Calculations with PBE in the unnamed code supplied the substitution energy, distance to the site's neighbours, maximum atomic spin moment and maximum gap near the Fermi level shown below for 6 arsenic-doped crystals.

| crystal | crystal structure | defect | substitution energy (eV) | mean distance to neighbours (Å) | max. spin moment of an atom (μB) | max. gap near the Fermi level (eV) |
|---|---|---|---|---|---|---|
| Bi4Te3S3 | – | As-doped, sheet, cell of 20 atoms | 1.5 | 2.844 | 0.21 | 0.709 |
| Al2S3 | P6_1 | As-doped, cell of 30 atoms | 2.6 | 2.530 | 0.27 | 1.401 |
| NaLaSeO | R3m | As-doped, cell of 52 atoms | 2.8 | 2.948 | 0.36 | 1.475 |
| LaYGeO5 | Pc | As-doped, cell of 32 atoms | 5.5 | 2.304 | 0.25 | 1.701 |
| La2O3 | P-3m1 | As-doped, cell of 30 atoms | 7.5 | 2.857 | 0.39 | 2.338 |
| SiO2 | P1 | As-doped, cell of 24 atoms | 6.2 | 2.310 | 0.32 | 2.452 |

- At one end of the range stands As-doped La2O3, with a substitution energy of 7.5 eV. At the other stands As-doped Bi4Te3S3, with 1.5 eV.
- Crystals with a higher substitution energy tend to have a larger maximum gap near the Fermi level as well, although the relation is not strict.
- The tendency does not hold for As-doped La2O3 and As-doped SiO2. With a substitution energy of 7.5 eV, As-doped La2O3 exceeds As-doped SiO2 (6.2 eV), while its maximum gap near the Fermi level of 2.338 eV is smaller than the 2.452 eV of As-doped SiO2.

The defects are neutral, and their energies are for atoms exchanged with the pure elements.